Maximum shift of a host atom and outward shift of the neighbours of point defects in crystals that contain copper

Here are 12 point defects in crystals that contain copper with their maximum shift of a host atom and outward shift of the neighbours. The values come from PET-MAD-S 1.6 calculations run in UPET 0.3.1.

```
crystal        crystal structure                                              defect  max. shift of a host atom (Å)  mean outward shift of neighbours (Å)
Cu6Hg3As4S12                  R3   Hg-on-As antisite (site 2 of 2), cell of 25 atoms                           0.37                                  0.32
Al4CuAu                     Cccm                 Al-on-Cu antisite, cell of 36 atoms                           0.14                                  0.08
Cu2SnBi                    P-6m2                 Bi-on-Sn antisite, cell of 32 atoms                           0.05                                  0.05
Hf10CuSn7                  P-31m  Sn-on-Hf antisite (14-fold site), cell of 36 atoms                           0.11                                  0.01
ZrCu5                      F-43m         Cu vacancy (16-fold site), cell of 23 atoms                           0.02                                  0.00
ZnCu                        R-3m                        Cu vacancy, cell of 31 atoms                           0.05                                 -0.02
CuIr                     WC type                        Cu vacancy, cell of 35 atoms                           0.03                                 -0.02
AlCuAg                      P3m1                        Al vacancy, cell of 26 atoms                           0.09                                 -0.03
Cu2ZnSnS4                  I-42m                        Cu vacancy, cell of 31 atoms                           0.08                                 -0.04
In2CuAgTe2Se2                 C2                 In-on-Te antisite, cell of 32 atoms                           0.79                                 -0.08
Al4NiCu3                    Pmmm          Cu vacancy (8-fold site), cell of 31 atoms                           0.09                                 -0.08
SrCuSb                  P6_3/mmc                 Cu-on-Sb antisite, cell of 24 atoms                           0.11                                 -0.11
```

Within this table, knowing the outward shift of the neighbours doesn't help much in guessing the maximum shift of a host atom. The largest maximum shift of a host atom belongs to the In-on-Te antisite in In2CuAgTe2Se2 (0.79 Å), the smallest to the Cu vacancy in ZrCu5 (0.02 Å).